# Computed maximum atomic spin moment and outward shift of the neighbours, point defects in crystals that contain chromium

Entries: 10 point defects in crystals that contain chromium. Columns: maximum atomic spin moment and outward shift of the neighbours, as calculated with PBEsol in the unnamed plane-wave code.

| crystal | crystal structure | defect | max. spin moment of an atom (μB) | mean outward shift of neighbours (Å) |
|---|---|---|---|---|
| ThCr4Al8 | I4/mmm | Th-on-Al antisite (12-fold site), cell of 26 atoms | 0.00 | 0.08 |
| CrW3C2N2 | Fmm2 | W vacancy (next to 4 C and 2 N), −2.4% biaxial strain in the (001) plane, cell of 23 atoms | 0.67 | 0.01 |
| ZrCr2N3 | I4/mmm | Zr vacancy, cell of 23 atoms | 2.03 | 0.05 |
| LiCr3O8 | Pnnm | Cr vacancy (4-fold site), cell of 47 atoms | 2.03 | -0.16 |
| Cr2CuS4 | spinel | Cu-on-Cr antisite, cell of 28 atoms | 2.38 | 0.04 |
| CrCuS2 | R3m | Cu vacancy, cell of 27 atoms | 2.56 | 0.01 |
| CrF3 | R-3c | F vacancy, cell of 31 atoms | 2.60 | 0.00 |
| MnCrO4 | Cmmm | O vacancy (next to 2 Cr and 1 Mn), cell of 23 atoms | 2.73 | 0.12 |
| CrAu7 | Fm-3m | Au-on-Cr antisite, cell of 32 atoms | 3.62 | 0.03 |
| MnCr2O4 | spinel | Cr vacancy, cell of 27 atoms | 3.62 | 0.21 |

Across these entries the outward shift of the neighbours and the maximum atomic spin moment vary without a clear pattern between them.